# Results for crystals of three elements: bulk modulus, band gap and volume per atom

The table lists 9 crystals of three elements with their bulk modulus, band gap and volume per atom. All values were calculated with r2SCAN in VASP 6.6.1.

| crystal | bulk modulus (GPa) | band gap (eV) | volume per atom (Å³) |
|---|---|---|---|
| KHgSb (P6_3/mmc) | 23.96 | 0.0 | 34.7 |
| NiAu2Sn (P4/mmm) | 139.55 | 0.0 | 16.8 |
| ScGa2N3 (P3m1) | 171.38 | 2.4 | 12.5 |
| InSbTe2 (R-3m) | 35.77 | 0.0 | 32.1 |
| Ca2SeS (P4/mmm) | 54.54 | 2.7 | 24.7 |
| HfNbN2 (P4/mmm) | 303.41 | 0.0 | 11.2 |
| B4P3N (P-43m) | 195.55 | 0.7 | 10.1 |
| In2AsP (P4/nmm) | 76.18 | 0.0 | 21.9 |
| CdAs2O6 (P-31m) | 153.88 | 3.0 | 11.1 |

The bulk modulus ranges from 23.96 GPa for KHgSb to 303.41 GPa for HfNbN2. In general, a larger volume per atom goes with a lower bulk modulus. Compare ScGa2N3 with CdAs2O6. The volume per atom is 12.5 Å³ for ScGa2N3 and 11.1 Å³ for CdAs2O6. The bulk modulus is 171.38 GPa for ScGa2N3 and 153.88 GPa for CdAs2O6, so it is higher for the crystal with the larger volume per atom. A similar volume per atom does not mean a similar bulk modulus. HfNbN2 has 11.2 Å³ and CdAs2O6 has 11.1 Å³, but their bulk moduli are 303.41 GPa and 153.88 GPa. Of the crystals in the table, 3 contain nitrogen. They average 223.45 GPa in bulk modulus. The remaining crystals average 80.65 GPa.